### Computed mean nearest-neighbour distance, formation energy and density for a set of crystals of two elements

With UPET, the mean nearest-neighbour distance, formation energy and density were computed at the PET-OMAD-S level for 7 crystals of two elements, which are collected in the following table. No calculation is required for the mean atomic mass, which is fixed by the formula.

```json
[
  {"crystal": "PtSn", "structure": "NiAs type", "mean nearest-neighbour distance (Å)": 2.730, "formation energy (eV/atom)": -0.59, "mean atomic mass (u)": 157, "density (g/cm³)": 13.03},
  {"crystal": "HgSe", "structure": "rock salt", "mean nearest-neighbour distance (Å)": 2.833, "formation energy (eV/atom)": -0.11, "mean atomic mass (u)": 140, "density (g/cm³)": 10.21},
  {"crystal": "ZrCd3", "structure": "I4/mmm", "mean nearest-neighbour distance (Å)": 3.004, "formation energy (eV/atom)": -0.10, "mean atomic mass (u)": 107, "density (g/cm³)": 8.70},
  {"crystal": "W3Mo", "structure": "P2_1/m", "mean nearest-neighbour distance (Å)": 2.723, "formation energy (eV/atom)": 0.00, "mean atomic mass (u)": 162, "density (g/cm³)": 17.21},
  {"crystal": "TiTa3", "structure": "Fm-3m", "mean nearest-neighbour distance (Å)": 2.822, "formation energy (eV/atom)": 0.03, "mean atomic mass (u)": 148, "density (g/cm³)": 14.17},
  {"crystal": "Mg2Cd", "structure": "antifluorite", "mean nearest-neighbour distance (Å)": 2.895, "formation energy (eV/atom)": 0.04, "mean atomic mass (u)": 54, "density (g/cm³)": 3.58},
  {"crystal": "InGe", "structure": "CsCl type", "mean nearest-neighbour distance (Å)": 3.046, "formation energy (eV/atom)": 0.19, "mean atomic mass (u)": 94, "density (g/cm³)": 7.15}
]
```

Among the listed crystals, the density of W3Mo is highest and that of Mg2Cd is lowest, with 17.21 g/cm³ and 3.58 g/cm³ respectively. Crystals with a higher density tend to have a higher mean atomic mass as well.

One deviation is found for TiTa3 and PtSn. The density is 14.17 g/cm³ for TiTa3 and 13.03 g/cm³ for PtSn, while the mean atomic mass is 148 u and 157 u, so the mean atomic mass of TiTa3 is lower despite its higher density. That PtSn is less dense than TiTa3 while having heavier atoms is accounted for by the room each atom occupies, 19.995 Å³ compared with 17.309 Å³.